For 14 crystals that contain phosphorus, the table shows the band gap, volume per atom and onset of strong absorption. These were obtained from PBEsol calculations in VASP 6.6.1.

| crystal | structure | band gap (eV) | volume per atom (Å³) | onset of absorption above 10 per μm (eV) |
|---|---|---|---|---|
| MgBeGe2P4 | I-4 | 1.06 | 19.536 | 2.1 |
| Ba3P2S8 | P-3m1 | 1.76 | 24.575 | 3.2 |
| Mg2PN3 | Cmc2_1 | 3.62 | 10.806 | 4.9 |
| Al3B3SbP2N3 | P31m | 0.51 | 12.292 | 2.4 |
| BeGeP2 | I-42d | 0.74 | 17.257 | 2.5 |
| MgP4 | P2_1/c | 0.36 | 19.302 | 2.1 |
| CdSiP2 | P-4m2 | 0.40 | 20.986 | 2.1 |
| CaMg2PN | P4/mmm | 0.25 | 16.359 | 1.5 |
| MgBe3Ge4P8 | C2 | 0.85 | 18.408 | 2.3 |
| Mg2AsP7 | P1 | 0.25 | 19.776 | 2.0 |
| MgPbP2 | I-42d | 0.42 | 26.217 | 1.3 |
| Ge2PN3 | P2_1 | 0.68 | 11.960 | 1.7 |
| Si2PN3 | P2_1 | 1.81 | 10.664 | 2.6 |
| BP | zinc blende | 1.11 | 11.552 | 3.5 |

At the top of the range in onset of strong absorption stands Mg2PN3, with 4.9 eV. At the bottom stands MgPbP2, with 1.3 eV. The onset of strong absorption and the band gap tend to rise together. Where the onset of strong absorption is higher, the band gap is mostly larger too. Al3B3SbP2N3 and MgBeGe2P4 go against this tendency. The onset of strong absorption of Al3B3SbP2N3 is higher, 2.4 eV against 2.1 eV. Yet its band gap is smaller, 0.51 eV against 1.06 eV. The tendency also fails for MgP4 and Ge2PN3. Of the two, MgP4 has the higher onset of strong absorption, 2.1 eV against 1.7 eV. Even so, its band gap of 0.36 eV is smaller than the value of 0.68 eV for Ge2PN3.